**Computed density, mean nearest-neighbour distance, net spin moment per atom and formation energy of crystals of space group Pmm2**

The following table gives calculated density, mean nearest-neighbour distance, net spin moment per atom and formation energy for 13 crystals of space group Pmm2. The calculations used PBEsol as implemented in VASP 6.6.1.

```
crystal,density (g/cm³),mean nearest-neighbour distance (Å),net moment per atom (μB),formation energy (eV/atom)
Co3CuAg2Sn2,9.938,2.6580,0.4,0.18
CoCuAg2,10.068,2.6292,0.4,0.33
La2MnCoSiGe,6.949,2.5627,0.1,-0.59
MnFe2Ni6Pd3,9.751,2.5425,1.2,-0.07
TiTaAl3Co6Ni,8.318,2.4592,0.3,-0.34
MnFeNi6,8.990,2.4539,1.1,-0.05
Co11Rh,9.732,2.4310,1.5,0.02
VCuTeSe,5.655,2.4294,0.5,-0.13
Co6Si5Ge,7.047,2.3351,0.2,-0.45
Co2NiPtSi4,8.414,2.3278,0.1,-0.56
TaRuSn2O6,7.994,2.0232,0.1,-1.65
AlCuSn2O6,6.061,2.0099,0.0,-1.49
TiWSi2O8,6.185,1.7956,0.0,-2.56
```

A larger mean nearest-neighbour distance tends to go with a higher formation energy, although not in every case. Take La2MnCoSiGe and Co11Rh. The mean nearest-neighbour distance of La2MnCoSiGe is larger, 2.5627 Å against 2.4310 Å, but its formation energy, -0.59 eV/atom, is lower than that of Co11Rh, 0.02 eV/atom. Co3CuAg2Sn2 shows the largest mean nearest-neighbour distance in the table (2.6580 Å), while TiWSi2O8 shows the smallest mean nearest-neighbour distance (1.7956 Å).